UPET calculations at the PET-OMat-S level gave the maximum zone-centre phonon frequency without LO shift and minimum optical phonon frequency of 10 crystals of space group P-3m1 shown in the table.

| crystal | max. phonon at Γ, no LO shift (cm⁻¹) | min. optical phonon at Γ (cm⁻¹) |
|---|---|---|
| SrMg2CdH8 | 1366.1 | −558 |
| Ag3Bi2AsS6 | 248.9 | −159 |
| NbV2 | 286.7 | −119 |
| Na2PdGeO4 | 502.2 | −85 |
| NaLiAu2Te2 | 168.6 | −70 |
| Zn3TeSe2 | 158.5 | −51 |
| Nb2GaAsS4 | 423.2 | −38 |
| RbAgCl2 | 165.2 | 38 |
| Hf3Ti3Al6C10 | 840.7 | 55 |
| LaIn2N3 | 497.0 | 57 |

The highest maximum zone-centre phonon frequency without LO shift in the table is that of SrMg2CdH8, 1366.1 cm⁻¹, and the lowest is that of Zn3TeSe2, 158.5 cm⁻¹. No clear relation between the maximum zone-centre phonon frequency without LO shift and the minimum optical phonon frequency can be seen in this table.

Negative entries in the phonon table represent imaginary frequencies, which show that the structure is not stable in the form given.